For 10 crystals that contain mercury, the density and formation energy were calculated with revPBE+D3(BJ) in CP2K and collected in the table below. Some of the crystals listed here exist only on paper. The calculations did not establish whether each of them can be made.

```
crystal              density (g/cm³)  formation energy (eV/atom)
CdHgSeS (R3m)                  6.506                     -0.3827
Cd5Hg3Se4S4 (R3m)              6.167                     -0.4329
Hg3Pb5Se4S4 (R3m)              6.487                     -0.2616
Hg4Te3Se (P-43m)               7.830                     -0.0486
Hg5TeSe4 (I-4m2)               7.912                     -0.0963
Cd2HgTe2Se (I-4m2)             6.494                     -0.3480
HgSe (wurtzite)                7.908                     -0.1235
Hg4Te2SeS (Pm)                 7.827                     -0.0704
Zn2HgTe2Se (I-4m2)             6.553                     -0.3704
ZnCd3Hg2Se5S (P3m1)            6.284                     -0.4160
```

A higher formation energy tended to go with a higher density in this table. An example that did not follow was Hg3Pb5Se4S4 against CdHgSeS. The formation energy was -0.2616 eV/atom for Hg3Pb5Se4S4 and -0.3827 eV/atom for CdHgSeS, yet the density of Hg3Pb5Se4S4 (6.487 g/cm³) was lower than that of CdHgSeS (6.506 g/cm³).

The mean density was 6.363 g/cm³ for the 4 crystals that contain cadmium and 7.420 g/cm³ for the rest. At the two ends of the range of density stood Hg5TeSe4 with 7.912 g/cm³ and Cd5Hg3Se4S4 with 6.167 g/cm³.